# Survey of surface energy and work function in films with (10-10) faces that contain carbon

This table brings together the surface energy and work function of 8 films with (10-10) faces that contain carbon. The numbers come from calculations with r2SCAN in VASP.

```
crystal,crystal structure,film,surface energy (J/m²),work function (eV)
Ti2GaC(10-10),P6_3/mmc,7.9 Å,2.7,3.942
Sc2CO(10-10),R-3m,4.6 Å,2.8,3.766
Ta2AlC(10-10),P6_3/mmc,8.0 Å,3.1,4.282
Mo2C(10-10),P-31m,13.5 Å,3.1,4.387
Nb6C5N(10-10),P-31m,13.8 Å,3.4,4.171
Ta2C(10-10),CdI2 type,5.4 Å,3.7,3.662
LiC6(10-10),P6/mmm,11.2 Å,4.0,5.655
Hf2TiC3(10-10),P-3m1,11.1 Å,4.1,3.589
```

Among these crystals, LiC6(10-10) has the largest work function, at 5.655 eV, while Hf2TiC3(10-10) has the smallest work function, at 3.589 eV. The surface energy does not follow the work function in any obvious way here.